A table of crystals that contain bismuth with their density and volume per atom

Calculations with HSE06 in VASP give the density and volume per atom for the 6 crystals that contain bismuth in the table below. We include the mean atomic mass for reference. It comes from the chemical formula, not from the calculations.

| crystal | structure | density (g/cm³) | volume per atom (Å³) | mean atomic mass (u) |
|---|---|---|---|---|
| Mg3BiSb | Cm | 5.03 | 26.7 | 81 |
| BiS | R-3m | 7.83 | 25.6 | 121 |
| In2BiSb | P-4m2 | 6.31 | 36.9 | 140 |
| BiTe | rock salt | 8.49 | 32.9 | 168 |
| BiTe | R-3m | 8.63 | 32.4 | 168 |
| TlBi | rock salt | 10.58 | 32.4 | 207 |

The density is highest for TlBi, at 10.58 g/cm³, and lowest for Mg3BiSb, at 5.03 g/cm³. On the whole, the density is higher where the mean atomic mass is higher, although this is a tendency and not a strict rule. In2BiSb and BiS go against the tendency. Although the mean atomic mass of In2BiSb is higher (140 u versus 121 u), its density is lower than that of BiS (6.31 g/cm³ versus 7.83 g/cm³). In2BiSb is less dense than BiS because its atoms take up more room, 36.9 Å³ per atom against 25.6 Å³. This more than makes up for their greater mass.